Table of outward shift of the neighbours, maximum shift of a host atom, density of states near the Fermi level and defect formation energy for point defects in crystals that contain platinum

Below are the outward shift of the neighbours, maximum shift of a host atom, density of states near the Fermi level and defect formation energy of 14 point defects in crystals that contain platinum. All values were calculated with PBE, using the unnamed plane-wave code.

\begin{tabular}{lrrrrrr}
\hline
crystal & crystal structure & defect & mean outward shift of neighbours (Å) & max. shift of a host atom (Å) & DOS within 0.4 eV of the Fermi level (states/eV per atom) & defect formation energy (eV) \\
\hline
Pt2Si3 & P6\_3/mmc & Pt vacancy, cell of 29 atoms & -0.1 & 0.750 & 0.263 & 2.352 \\
FeHgPt2 & P4/mmm & Hg vacancy, cell of 31 atoms & -0.1 & 0.317 & 0.653 & -0.168 \\
TiPt8 & I4/mmm & Pt vacancy (next to 10 Pt and 2 Ti), cell of 26 atoms & -0.1 & 0.103 & 0.812 & 1.009 \\
PtRu5 & P-6m2 & Ru vacancy (site 3 of 3), +1.5\% biaxial strain in the (0001) plane, cell of 23 atoms & 0.0 & 0.067 & 1.164 & 3.117 \\
FeCoNiPt & P4/mmm & Co vacancy, cell of 31 atoms & 0.0 & 0.061 & 0.872 & 1.804 \\
Ni2PdPt & Pmmm & Pd-on-Pt antisite, cell of 32 atoms & 0.0 & 0.018 & 1.480 & 0.273 \\
Ni5Pt3Si8 & Cm & Si vacancy (site 2 of 6), cell of 31 atoms & 0.0 & 0.110 & 0.308 & 1.571 \\
PtRh & P4/mmm & Pt-on-Rh antisite, cell of 32 atoms & 0.0 & 0.021 & 1.644 & 0.065 \\
Ni3PtSi4 & Pmc2\_1 & Ni-on-Si antisite (site 3 of 4), cell of 32 atoms & 0.0 & 0.209 & 0.360 & 1.049 \\
Fe3CoNi3Pt5 & P2/m & Pt-on-Ni antisite (next to 1 Co, 4 Fe and 7 Pt), cell of 24 atoms & 0.0 & 0.070 & 0.857 & 0.154 \\
CoPtSiGe & Pm & Ge-on-Si antisite (site 1 of 2), cell of 32 atoms & 0.0 & 0.074 & 0.323 & 0.420 \\
Pt8Si5Ge3 & Pm & Ge-on-Si antisite (site 2 of 4), cell of 32 atoms & 0.1 & 0.114 & 0.279 & 0.367 \\
ZrPt3Si4 & Pm & Pt-on-Si antisite (site 4 of 4), cell of 32 atoms & 0.1 & 0.410 & 0.436 & 0.046 \\
PtSb2 & Pa-3 & Sb-on-Pt antisite, cell of 48 atoms & 0.2 & 0.212 & 0.248 & 1.157 \\
\hline
\end{tabular}

The density of states near the Fermi level ranges from 0.248 states/eV per atom for the Sb-on-Pt antisite in PtSb2 to 1.644 states/eV per atom for the Pt-on-Rh antisite in PtRh. A higher density of states near the Fermi level generally goes with a smaller maximum shift of a host atom.

The Hg vacancy in FeHgPt2 and the Si vacancy in Ni5Pt3Si8 run against this tendency. The Hg vacancy in FeHgPt2 has the higher density of states near the Fermi level, 0.653 states/eV per atom against 0.308 states/eV per atom, but its maximum shift of a host atom, 0.317 Å, is larger than the 0.110 Å of the Si vacancy in Ni5Pt3Si8. The same deviation also occurs for the Pt-on-Si antisite in ZrPt3Si4 and the Ge-on-Si antisite in Pt8Si5Ge3. With 0.436 states/eV per atom, the Pt-on-Si antisite in ZrPt3Si4 has the higher density of states near the Fermi level of the two (the Ge-on-Si antisite in Pt8Si5Ge3: 0.279 states/eV per atom), yet its maximum shift of a host atom of 0.410 Å is larger than the 0.114 Å of the Ge-on-Si antisite in Pt8Si5Ge3. Mean density of states near the Fermi level: 0.328 states/eV per atom for the 6 crystals that contain silicon, 0.966 states/eV per atom for the rest. The defects considered carry no charge, and the reference for exchanged atoms is the pure elements.